## Volume per atom, density and density of states near the Fermi level for crystals of the Cu3Au type

Calculations with LDA in VASP 6.6.1 provided the volume per atom, density and density of states near the Fermi level for the 12 crystals of the Cu3Au type in the following table.

| crystal | volume per atom (Å³) | density (g/cm³) | DOS within 0.2 eV of the Fermi level (states/eV per atom) |
|---|---|---|---|
| MgAu3 | 16.53 | 15.454 | 0.32 |
| ZrAl3 | 16.54 | 4.321 | 0.45 |
| HgSb3 | 25.36 | 9.264 | 0.68 |
| InPd3 | 15.26 | 11.806 | 0.78 |
| ZrRh3 | 14.60 | 11.368 | 0.87 |
| Nb3Ge | 16.32 | 8.936 | 0.87 |
| ZnFe3 | 10.86 | 8.901 | 0.99 |
| Cr3Ge | 11.52 | 8.239 | 1.45 |
| FeCo3 | 9.71 | 9.947 | 1.98 |
| Ce3Ga | 22.38 | 9.089 | 3.05 |
| Ce3Al | 23.00 | 8.073 | 3.14 |
| Ce3In | 24.81 | 8.954 | 3.48 |

The density and the volume per atom show no clear relation in this table. For reference, the density is the mean atomic mass (in u) divided by the volume per atom (in Å³), times 1.6605 for a result in g/cm³.